## Point defects in crystals that contain rubidium and their maximum atomic spin moment, distance to the site's neighbours, gap between filled and empty levels and change in volume per atom

Calculations with PBEsol in VASP provide the maximum atomic spin moment, distance to the site's neighbours, gap between filled and empty levels and change in volume per atom of 7 point defects in crystals that contain rubidium, which are given in the table below.

```
crystal     crystal structure                                                               defect  max. spin moment of an atom (μB)  mean distance to neighbours (Å)  gap between filled and empty levels (eV)  change in volume (%)
RbTaO3                   C2/m                                                              8.33% N                              0.47                            2.019                                      0.46                 0.966
RbNiCl3              P6_3/mmc                                           Co-doped, cell of 30 atoms                              2.44                            2.392                                      0.45                −0.163
Rb2KAlF6                Fm-3m                                           Hg-doped, cell of 40 atoms                              0.47                            2.514                                      0.34                 0.681
Rb2PtCl4               P4/mmm                                           Au-doped, cell of 28 atoms                              0.40                            2.419                                      0.30                 0.682
Cs3RbBr4                Im-3m                                           Se-doped, cell of 32 atoms                              0.47                            3.654                                      0.00                 0.086
Rb2Ca2SbAs               P4mm  Eu-doped, +1.5% biaxial strain in the (001) plane, cell of 24 atoms                              6.76                            4.065                                      0.00                −1.583
CsRbIBr                P4/mmm                                                               25% Te                              0.42                            3.656                                      0.00                −0.184
```

As the distance to the site's neighbours increases, the gap between filled and empty levels mostly decreases. Compare Hg-doped Rb2KAlF6 with Au-doped Rb2PtCl4. The distance to the site's neighbours is larger for Hg-doped Rb2KAlF6 (2.514 Å, against 2.419 Å), while the gap between filled and empty levels of Hg-doped Rb2KAlF6 is larger (0.34 eV, against 0.30 eV).